For 16 crystals of space group R-3c, the lattice parameter a, formation energy and band gap were calculated with LDA using GPAW, and the results are collected below.

| crystal | a (Å) | formation energy (eV/atom) | band gap (eV) |
|---|---|---|---|
| Au2Cl3 | 6.6143 | -0.170 | 0.0 |
| LuBO3 | 4.8780 | -3.373 | 5.1 |
| Cu2Cl3 | 5.9823 | -0.641 | 0.0 |
| Fe2O3 | 4.6589 | -1.584 | 0.0 |
| LuBS3 | 6.0219 | -1.233 | 1.9 |
| Na2Cl3 | 7.3051 | -1.390 | 0.0 |
| YCoO3 | 5.2858 | -2.639 | 0.2 |
| TiAl5 | 4.9522 | -0.217 | 0.0 |
| YScO3 | 5.5557 | -3.857 | 3.8 |
| In2O3 | 5.4529 | -1.884 | 1.3 |
| YAlO3 | 5.2153 | -3.719 | 5.1 |
| Ag2Cl3 | 6.4339 | -0.539 | 0.0 |
| Al5Mo | 4.8796 | -0.242 | 0.0 |
| LaCoO3 | 5.3586 | -2.590 | 0.0 |
| Al5W | 4.8729 | -0.157 | 0.0 |
| Al2O3 | 4.7469 | -3.401 | 6.3 |

Al5W has the highest formation energy in the table, at -0.157 eV/atom, and YScO3 the lowest, at -3.857 eV/atom. The formation energy mostly falls as the band gap rises. It does not hold for LuBS3 and LaCoO3. Here the crystal with the larger band gap, LuBS3 (1.9 eV against 0.0 eV), is also the one whose formation energy is higher (-1.233 eV/atom against -2.590 eV/atom). Splitting the table helps here: 8 crystals contain oxygen, with a mean formation energy of -2.881 eV/atom, against -0.574 eV/atom for the others.